## Minimum direct gap, ionisation energy and electron affinity for a set of films with (11-20) faces

Given: the minimum direct gap, ionisation energy and electron affinity of 14 films with (11-20) faces, as calculated with PBE0@PBE in GPAW. The structures had been relaxed beforehand with a different method, PBEsol.

```
crystal           crystal structure    film  minimum direct gap (eV)  ionisation energy (eV)  electron affinity (eV)
BeO(11-20)                 wurtzite  13.5 Å                     8.37                     9.0                     0.7
LaAlO3(11-20)                  R-3c  10.7 Å                     6.24                     7.8                     1.6
MgCdS2(11-20)                  P3m1   8.2 Å                     4.22                     7.4                     3.2
CdS(11-20)                 wurtzite   8.3 Å                     3.53                     7.2                     3.6
Be2CdHgS4(11-20)               P3m1   3.7 Å                     4.13                     7.1                     3.0
GaN(11-20)                 wurtzite   8.0 Å                     3.72                     7.1                     3.4
MgZnSe2(11-20)                  R3m   8.2 Å                     3.98                     7.0                     3.1
LiGaS2(11-20)                  P3m1  11.4 Å                     3.45                     7.0                     3.5
Cd2SeS(11-20)                  P3m1   6.3 Å                     3.47                     6.9                     3.5
LiAgCl2(11-20)                 R-3m   5.6 Å                     4.59                     6.9                     2.4
AlGa2N3(11-20)                 P3m1   4.7 Å                     3.38                     6.7                     3.4
AgAuI2(11-20)                   R3m   4.6 Å                     3.26                     5.9                     2.7
Ba2HF3(11-20)                   R3m   4.4 Å                     5.07                     5.5                     0.4
AlBAs2(11-20)                   R3m   5.5 Å                     1.80                     5.0                     3.4
```

At 3.6 eV, the electron affinity of CdS(11-20) is the largest. At 0.4 eV, that of Ba2HF3(11-20) is the smallest. As a tendency, the minimum direct gap is smaller where the electron affinity is larger.

The tendency does not hold for GaN(11-20) against AgAuI2(11-20). With an electron affinity of 3.4 eV against 2.7 eV, GaN(11-20) still has a minimum direct gap of 3.72 eV, which is larger than the 3.26 eV of AgAuI2(11-20). Likewise, CdS(11-20) has a larger electron affinity than AlBAs2(11-20), 3.6 eV compared with 3.4 eV, and still its minimum direct gap is larger, 3.53 eV compared with 1.80 eV.